**Calculated maximum atomic spin moment and density of states near the Fermi level in point defects in crystals that contain manganese**

Calculated maximum atomic spin moment and density of states near the Fermi level are given here for 8 point defects in crystals that contain manganese. The method is r2SCAN+rVV10, and the program is the unnamed code. Before these calculations, all structures were relaxed with PBEsol.

```
crystal,crystal structure,defect,max. spin moment of an atom (μB),DOS within 0.4 eV of the Fermi level (states/eV per atom)
MnNiP,P-62m,"S-doped, cell of 27 atoms",2.950,0.6
BaMn2As2,I4/mmm,"Ba vacancy, cell of 24 atoms",3.572,0.3
MnFeCoNi5,P4/mmm,"Co-on-Ni antisite (next to 4 Mn and 8 Ni), cell of 32 atoms",3.435,0.6
Mn3Ni2PtSb3,P3m1,"O interstitial, cell of 37 atoms",3.945,0.3
Ba2Mn2Bi2O,P6_3/mmc,25% Ga,3.736,0.2
MnO2,P4_2/mnm,"O vacancy, cell of 23 atoms",2.918,0.1
MnAl2Ni,P4/mmm,"Mn-on-Ni antisite, cell of 32 atoms",2.870,0.5
MnNi,P4/mmm,"Cu-doped, cell of 36 atoms",3.323,0.6
```

Across this table, knowing the density of states near the Fermi level of a crystal says little about its maximum atomic spin moment. At 3.945 μB, the O interstitial in Mn3Ni2PtSb3 has the largest maximum atomic spin moment in the table. At the other end stands the Mn-on-Ni antisite in MnAl2Ni, with 2.870 μB.